Below are 11 crystals of space group P4/mmm with their density, density of states near the Fermi level and mean nearest-neighbour distance. The values come from WC calculations in SIESTA.

\begin{tabular}{lrrr}
\hline
crystal & density (g/cm³) & DOS within 0.2 eV of the Fermi level (states/eV per atom) & mean nearest-neighbour distance (Å) \\
\hline
NiRuGe2 & 9.6 & 0.5 & 2.5659 \\
SnSb & 6.9 & 0.5 & 3.0577 \\
Sr2TiNbO6 & 5.5 & 0.2 & 2.1256 \\
HfNiSi2 & 8.7 & 0.5 & 2.6815 \\
SrFeO2 & 5.6 & 0.5 & 2.1011 \\
AlCu & 5.5 & 0.3 & 2.5577 \\
NiRu & 11.1 & 1.4 & 2.5681 \\
MgZn & 4.4 & 0.3 & 2.8124 \\
MgPd & 6.9 & 0.3 & 2.7363 \\
AuBi3 & 11.2 & 0.5 & 2.8942 \\
Zn2TeSe & 6.7 & 0.4 & 2.7604 \\
\hline
\end{tabular}

The density ranges from 4.4 g/cm³ for MgZn to 11.2 g/cm³ for AuBi3. Where the density of states near the Fermi level is higher, the density is mostly higher too. The tendency does not hold for SrFeO2 and MgPd. Although SrFeO2 has the higher density of states near the Fermi level of the two (0.5 states/eV per atom, 0.3 states/eV per atom), its density of 5.6 g/cm³ is lower than the 6.9 g/cm³ of MgPd.